The table below lists mean nearest-neighbour distance and formation energy for 10 crystals that contain scandium. All values were calculated with PBE in Quantum ESPRESSO 7.5.

| crystal | structure | mean nearest-neighbour distance (Å) | formation energy (eV/atom) |
|---|---|---|---|
| Sc2Zn4CoPb4 | Pmm2 | 2.8226 | −0.06 |
| Sc5Si3 | P6_3/mcm | 2.7504 | −0.77 |
| Sc2MnSe4 | spinel | 2.5810 | −1.35 |
| Sc2InN3 | P-3m1 | 2.2697 | −1.16 |
| Sc2GaInN4 | I4/mmm | 2.2070 | −0.80 |
| Sc5PN4 | I4/m | 2.2038 | −1.65 |
| Sc2CO | P-6m2 | 2.1972 | −1.79 |
| Sc8AlBN10 | R-3m | 2.1833 | −1.45 |
| ScBiO3 | P4mm | 2.0701 | −2.27 |
| ScAlN2 | I4_1/amd | 2.0492 | −1.44 |

Crystals with a larger mean nearest-neighbour distance mostly have a higher formation energy as well. It is a tendency, not a strict rule. Compare Sc2CO with ScAlN2. Sc2CO has the larger mean nearest-neighbour distance of the two, 2.1972 Å against 2.0492 Å. Its formation energy is still lower, −1.79 eV/atom against −1.44 eV/atom. Sc2MnSe4 and Sc2GaInN4 form a further exception. Sc2MnSe4 has 2.5810 Å for its mean nearest-neighbour distance and Sc2GaInN4 has 2.2070 Å, so the mean nearest-neighbour distance of Sc2MnSe4 is larger. Even so, Sc2MnSe4 has a formation energy of −1.35 eV/atom, which is lower than the −0.80 eV/atom of Sc2GaInN4. Sc2Zn4CoPb4 has the largest mean nearest-neighbour distance in the table, at 2.8226 Å. ScAlN2 has the smallest, at 2.0492 Å.